### Debye temperature, volume per atom and Poisson's ratio of crystals of space group Pm

All Debye temperature, volume per atom and Poisson's ratio values in the following table come from PET-OMat-S calculations in UPET 0.3.1. The table covers 19 crystals of space group Pm.

| crystal | elastic Debye temperature (K) | volume per atom (Å³) | Poisson's ratio |
|---|---|---|---|
| In2AsP | 260.82 | 28.0 | 0.271 |
| Mg2Zn2Te2SeS | 234.41 | 27.4 | 0.317 |
| Al6Sb2As3P | 348.97 | 25.2 | 0.263 |
| Al2AsP | 444.82 | 22.2 | 0.258 |
| Ga3InAs2N2 | 335.36 | 18.2 | 0.294 |
| GaB3Sb2AsP | 431.93 | 17.6 | 0.225 |
| Hf3IrSi4 | 328.40 | 16.3 | 0.315 |
| Pt2Ir2SiGe3 | 309.32 | 16.1 | 0.309 |
| Nb3Co3Si2GeSn | 359.06 | 15.8 | 0.344 |
| Ir4Si3Ge | 336.46 | 14.9 | 0.323 |
| Ta3Ir4MoSi4 | 367.26 | 14.8 | 0.319 |
| Ni3Pt5Si6Ge2 | 322.92 | 14.6 | 0.337 |
| AlIn2AsN4 | 369.74 | 14.6 | 0.335 |
| HfMoN | 436.03 | 13.7 | 0.280 |
| HfCo2NiSi4 | 385.62 | 13.2 | 0.345 |
| CoNi3Si2Ge2 | 431.96 | 12.8 | 0.318 |
| Co6Pd2Si7Ge | 474.66 | 12.8 | 0.308 |
| Al4PN3 | 766.81 | 12.7 | 0.251 |
| MnFe2CoB4 | 758.24 | 8.0 | 0.255 |

Of all entries, In2AsP has the largest volume per atom, at 28.0 Å³, and MnFe2CoB4 the smallest, at 8.0 Å³. A higher Debye temperature tends to come with a smaller volume per atom here, although the pattern is not strict. Compare Al2AsP with Ni3Pt5Si6Ge2: with Debye temperature values of 444.82 K and 322.92 K, the Debye temperature of Al2AsP is higher. Its volume per atom, however, is larger, at 22.2 Å³ against 14.6 Å³. Al6Sb2As3P and Pt2Ir2SiGe3 likewise go against the trend. I get 348.97 K and 309.32 K for the Debye temperature of Al6Sb2As3P and Pt2Ir2SiGe3, so Al6Sb2As3P has the higher Debye temperature. Its volume per atom, however, is larger: 25.2 Å³ for Al6Sb2As3P and 16.1 Å³ for Pt2Ir2SiGe3. I split the table into the 6 crystals that contain arsenic and the remaining ones. Their mean volumes per atom are 21.0 Å³ and 14.9 Å³.

These results do not show that every crystal here can be made, and a few exist only on paper.